# Crystals that contain nickel compared by Grüneisen parameter and mean nearest-neighbour distance

The table below lists the Grüneisen parameter and mean nearest-neighbour distance of 10 crystals that contain nickel, calculated with PET-OMAD-S in UPET.

| crystal | structure | Grüneisen parameter at 300 K | mean nearest-neighbour distance (Å) |
|---|---|---|---|
| Hf4Ni4Ge3Sn | P-43m | 1.46 | 2.52 |
| Zr3TiNi4Sn4 | P-43m | 1.60 | 2.59 |
| ZrNiSn | half-Heusler | 1.66 | 2.63 |
| Ni4Si5Ge3 | P-43m | 1.67 | 2.37 |
| Sc2AlNi3 | P-3m1 | 1.87 | 2.58 |
| NiPt3Si8 | Pm-3m | 1.91 | 2.39 |
| ScAl2Ni3 | P-3m1 | 1.94 | 2.50 |
| TiNiSb | half-Heusler | 2.03 | 2.54 |
| ZrInNi2 | Heusler | 2.23 | 2.70 |
| Ni4Si3Ge | R3 | 2.29 | 2.36 |

At the top of the Grüneisen parameter range sits Ni4Si3Ge with 2.29. At the bottom is Hf4Ni4Ge3Sn with 1.46. Sorting by mean nearest-neighbour distance does not bring the Grüneisen parameters into any recognisable pattern.